The table that follows gives calculated values of work function and density of states near the Fermi level for 7 films that contain platinum. All calculations were run in SIESTA with PBE. Before these calculations, all structures were relaxed with LDA.

```json
[
  {"crystal": "PdPtSi2(100)", "crystal structure": "Pmn2_1", "film": "5.3 Å", "work function (eV)": 4.6, "DOS within 0.2 eV of the Fermi level (states/eV per atom)": 0.433},
  {"crystal": "Zn3Al8In4Pt3(100)", "crystal structure": "–", "film": "9 Å, In at the surface", "work function (eV)": 4.0, "DOS within 0.2 eV of the Fermi level (states/eV per atom)": 0.480},
  {"crystal": "Pt2TeSeS2(010)", "crystal structure": "Cm", "film": "7.5 Å", "work function (eV)": 5.1, "DOS within 0.2 eV of the Fermi level (states/eV per atom)": 0.556},
  {"crystal": "CuPt(10-11)", "crystal structure": "R-3m", "film": "6.9 Å", "work function (eV)": 5.3, "DOS within 0.2 eV of the Fermi level (states/eV per atom)": 0.823},
  {"crystal": "FeCoNiPt(110)", "crystal structure": "P4mm", "film": "7.3 Å", "work function (eV)": 4.6, "DOS within 0.2 eV of the Fermi level (states/eV per atom)": 0.994},
  {"crystal": "Zr4ZnPt(100)", "crystal structure": "C2/m", "film": "21.4 Å", "work function (eV)": 3.1, "DOS within 0.2 eV of the Fermi level (states/eV per atom)": 1.006},
  {"crystal": "CoNi2CuPt2(001)", "crystal structure": "–", "film": "12 Å, Co at the surface", "work function (eV)": 5.2, "DOS within 0.2 eV of the Fermi level (states/eV per atom)": 1.230}
]
```

In this set, knowing the work function of a crystal says little about its density of states near the Fermi level.